# Crystals that contain gallium, calculated degree of spin polarisation near the Fermi level and net spin moment per atom

Table lists 11 crystals that contain gallium with degree of spin polarisation near the Fermi level and net spin moment per atom, calculated with PBEsol in GPAW. Relaxation was done separately, with PBE.

| crystal | structure | degree of spin polarisation (%) | net moment per atom (μB) |
|---|---|---|---|
| Mn2Al2GaSi | P4mm | 1.3 | 0.619 |
| GaFe3Bi | R-3m | 4.8 | 1.259 |
| Mn2GaAg4Si | R-3m | 13.9 | 1.014 |
| MnGaNiPt | F-43m | 29.5 | 1.039 |
| MnGa | P4/mmm | 30.0 | 1.256 |
| MnGaPt | P6_3/mmc | 31.9 | 1.213 |
| GaFe3 | Fm-3m | 43.0 | 1.529 |
| GaFeNiPt | F-43m | 53.7 | 0.836 |
| MnGaCo2 | Heusler | 69.6 | 1.025 |
| MnGaPtOs | F-43m | 79.5 | 0.994 |
| MnGaPtRu | F-43m | 90.9 | 1.010 |

MnGaPtRu has the highest degree of spin polarisation near the Fermi level in the table, 90.9 %. Mn2Al2GaSi has the lowest, 1.3 %. The table gives no clear link between degree of spin polarisation near the Fermi level and net spin moment per atom. The 5 crystals that contain platinum average 57.1 % in degree of spin polarisation near the Fermi level. The others average 27.1 %.